## Computed ionisation energy, minimum direct gap and electron affinity for a set of films that contain nitrogen

Listed below are 11 films that contain nitrogen with their ionisation energy, minimum direct gap and electron affinity. All values were computed with HSE06@PBE using GPAW. All structures had been relaxed with PBEsol before these calculations.

```
crystal         crystal structure    film  ionisation energy (eV)  minimum direct gap (eV)  electron affinity (eV)
CaMgC2N4(010)                C2/m   8.6 Å                   5.434                    4.191                   1.340
GaAlN2(010)                    Cm   6.3 Å                   6.767                    3.597                   3.171
AlBN2(010)                     Cm   8.1 Å                   5.603                    3.311                   2.365
GaN(10-10)               wurtzite  13.8 Å                   6.548                    2.876                   3.672
ZnSiN2(11-20)                P3m1   6.1 Å                   6.387                    2.753                   3.634
Ga5InN6(10-10)               P31m   4.9 Å                   6.617                    2.336                   4.281
Li2SnN2(10-11)              P-3m1   7.5 Å                   3.876                    1.965                   1.927
Ca3BN3(110)                P4/mmm   5.0 Å                   3.596                    1.855                   1.756
LiZnN(110)           half-Heusler   6.9 Å                   3.824                    1.536                   2.288
AlBPN(11-20)                  R3m   4.7 Å                   5.713                    1.394                   4.319
NbN(110)                   I4_1md   7.1 Å                   2.745                    0.426                   2.333
```

Where the electron affinity is larger, the ionisation energy is mostly higher too. An exception is AlBPN(11-20). With a larger electron affinity than GaAlN2(010) (4.319 eV and 3.171 eV), it has the lower ionisation energy (5.713 eV and 6.767 eV). The electron affinity hardly separates AlBN2(010) (2.365 eV) from NbN(110) (2.333 eV). Their ionisation energies, 5.603 eV and 2.745 eV, differ distinctly. The largest electron affinity in the table belongs to AlBPN(11-20) (4.319 eV), the smallest to CaMgC2N4(010) (1.340 eV).